The following table gives calculated values of formation energy and lattice parameter c for 6 crystals of space group P321 that contain sulfur. All calculations used PBEsol and were run in VASP.

```json
[
  {"crystal": "TaNb5Co2S12", "formation energy (eV/atom)": -1.14, "c (Å)": 11.428},
  {"crystal": "Ta5NbMn2S12", "formation energy (eV/atom)": -1.14, "c (Å)": 11.463},
  {"crystal": "Ta5NbCo2S12", "formation energy (eV/atom)": -1.11, "c (Å)": 11.484},
  {"crystal": "Ta5NbFe2S12", "formation energy (eV/atom)": -1.12, "c (Å)": 11.443},
  {"crystal": "Ta3Nb3Co2S12", "formation energy (eV/atom)": -1.12, "c (Å)": 11.455},
  {"crystal": "Ta5NbV2S12", "formation energy (eV/atom)": -1.25, "c (Å)": 12.058}
]
```

The lattice parameter c ranges from 11.428 Å for TaNb5Co2S12 to 12.058 Å for Ta5NbV2S12. The formation energy and the lattice parameter c show no clear relation in this table.